**Summary of surface energy and mean nearest-neighbour distance for films with (11-20) faces**

This memo reports the surface energy and mean nearest-neighbour distance of 8 films with (11-20) faces. All values were calculated with SevenNet-l3i5 using SevenNet.

<table>
<tr><th>crystal</th><th>crystal structure</th><th>film</th><th>surface energy (J/m²)</th><th>mean nearest-neighbour distance (Å)</th></tr>
<tr><td>GaAlSb2(11-20)</td><td>P3m1</td><td>6.6 Å</td><td>0.4</td><td>2.64</td></tr>
<tr><td>FePt(11-20)</td><td>R-3m</td><td>5.4 Å</td><td>2.0</td><td>2.53</td></tr>
<tr><td>La2NiSi3(11-20)</td><td>P-6m2</td><td>4.0 Å</td><td>1.0</td><td>2.51</td></tr>
<tr><td>MnCo(11-20)</td><td>WC type</td><td>4.9 Å</td><td>2.6</td><td>2.42</td></tr>
<tr><td>CuCl(11-20)</td><td>wurtzite</td><td>5.6 Å</td><td>0.0</td><td>2.22</td></tr>
<tr><td>CoPtSeO(11-20)</td><td>R3m</td><td>6.3 Å</td><td>0.3</td><td>2.02</td></tr>
<tr><td>MgZnO2(11-20)</td><td>R3m</td><td>8.2 Å</td><td>1.1</td><td>1.94</td></tr>
<tr><td>TiSiC2(11-20)</td><td>P3m1</td><td>4.9 Å</td><td>1.8</td><td>1.87</td></tr>
</table>

From these data, no systematic connection between surface energy and mean nearest-neighbour distance can be identified. At 2.64 Å, the mean nearest-neighbour distance of GaAlSb2(11-20) is the largest in this set. That of TiSiC2(11-20), at 1.87 Å, is the smallest.